# Degree of spin polarisation near the Fermi level, density of states near the Fermi level and net spin moment per atom of crystals of four elements

We calculated the degree of spin polarisation near the Fermi level, density of states near the Fermi level and net spin moment per atom of 14 crystals of four elements with WC. The runs were done in SIESTA. The table shows the results. The crystal structures were relaxed beforehand with a different method, PBE.

```
crystal	degree of spin polarisation (%)	DOS within 0.2 eV of the Fermi level (states/eV per atom)	net moment per atom (μB)
ZrRuPb2O6 (C2/m)	93.3	0.30	0.20
ZnFeNiSn (P4mm)	53.8	0.78	0.62
FeCoNiPb (F-43m)	66.4	1.27	1.14
LuScTi2O6 (P-3m1)	46.3	0.49	0.06
Hf2CoNi3Si4 (C222)	1.7	0.56	0.08
Mn2AlInCo4 (R-3m)	50.3	0.70	1.04
SrHfFe2O6 (R32)	38.8	0.55	0.67
BaCoSO (Cmcm)	83.4	0.56	0.75
FeCoNiRe (Pmmm)	7.0	1.36	0.30
BaHfFe2O6 (R32)	51.9	0.50	0.77
MnCdTeSe (P3m1)	1.8	0.23	1.22
Ca2ZrRuO6 (C2/m)	99.5	0.30	0.20
CoRuSiGe (Pm)	23.3	0.61	0.14
Al2CoCuRu2 (Cmmm)	23.4	0.83	0.25
```

- The largest value of the density of states near the Fermi level is 1.36 states/eV per atom, for FeCoNiRe. The smallest is 0.23 states/eV per atom, for MnCdTeSe.
- No clear tendency connects the degree of spin polarisation near the Fermi level with the density of states near the Fermi level in these crystals.
- The mean density of states near the Fermi level is 0.99 states/eV per atom for the crystals that contain nickel. There are 4 of them. The mean for all other crystals is 0.51 states/eV per atom.